# Computed maximum gap near the Fermi level, change in volume per atom and distance to the site's neighbours of point defects in crystals that contain scandium

The table lists 11 point defects in crystals that contain scandium with their maximum gap near the Fermi level, change in volume per atom and distance to the site's neighbours. All values were calculated with r2SCAN in VASP.

| crystal | crystal structure | defect | max. gap near the Fermi level (eV) | change in volume (%) | mean distance to neighbours (Å) |
|---|---|---|---|---|---|
| YScInN3 | C2/m | 25% Ge | 1.32 | -0.604 | 2.2887 |
| ScInN2 | P3m1 | Ge-doped, cell of 36 atoms | 0.95 | -0.476 | 1.9018 |
| YSc2InN4 | P2/m | 12.5% O | 1.38 | -0.427 | 2.3622 |
| YSc3Al2N6 | Pmm2 | 8.33% O | 1.03 | -0.386 | 2.2591 |
| YSc4N5 | I4/m | 5% O | 0.52 | -0.346 | 2.3479 |
| YScN2 | P4/mmm | O-doped, cell of 32 atoms | 0.46 | -0.304 | 2.4078 |
| RbScCdN2 | P-4m2 | 25% Ti | 0.66 | 0.499 | 2.0401 |
| ScNbSi2O8 | I-4m2 | Ge-doped, cell of 36 atoms | 3.31 | 1.412 | 1.7272 |
| ScGa5N6 | R3 | O-doped, cell of 24 atoms | 2.16 | 1.790 | 2.0423 |
| Sc2Si2O7 | C2/m | La-doped, cell of 33 atoms | 5.09 | 2.823 | 2.4584 |
| Sc5AlN6 | P2/m | S-doped, cell of 24 atoms | 0.51 | 4.379 | 2.4045 |

Here the change in volume per atom does not follow the distance to the site's neighbours in any clear way.